For 6 crystals of space group Immm that contain nitrogen we compute the minimum direct gaps with optB88-vdW, using VASP 6.6.1, and collect the results in the table below. A relaxation with r2SCAN precedes these calculations and fixes the crystal structures. The column of mean atomic masses follows from the formulas and owes nothing to the calculations.

```
crystal   mean atomic mass (u)  minimum direct gap (eV)
Al3In2N5                 38.06                      2.2
Sc2AlN3                  26.49                      1.6
Y2AlN3                   41.14                      1.2
AlIn2N3                  49.77                      1.1
Sc3In2N5                 43.45                      1.1
Y3In2N5                  56.64                      0.9
```

A higher mean atomic mass tends to go with a smaller minimum direct gap in this table. Compare Al3In2N5 with Sc2AlN3. The mean atomic mass of Al3In2N5 is higher (38.06 u against 26.49 u), while its minimum direct gap is larger (2.2 eV against 1.6 eV). The minimum direct gap spans a range from 0.9 eV for Y3In2N5 to 2.2 eV for Al3In2N5.